**Data set on crystals of space group I4/mmm: volumes per atom**

In the table, 15 crystals of space group I4/mmm are listed together with their volumes per atom, obtained from SG4 calculations performed in VASP. The mean atomic mass in the table is not a calculated result but follows from the chemical formula.

```
crystal   volume per atom (Å³)  mean atomic mass (u)
Ti4CN2                   10.77                    33
AlO                      12.80                    21
Hf4CN2                   13.25                   108
Nb3Ni4                   13.56                    73
Nb3Pd4                   15.90                   101
Nb2W                     16.81                   123
Nb3Au4                   17.11                   152
Y2SeO2                   17.12                    58
Nb3Ag4                   17.13                   101
SrCu2Ge2                 18.01                    72
Bi2SeO2                  18.10                   106
InO                      18.22                    65
SrPd2Ge2                 19.39                    89
SrAg2Ge2                 20.81                    90
InTe                     28.69                   121
```

The volumes per atom and mean atomic masses in the table show no consistent connection.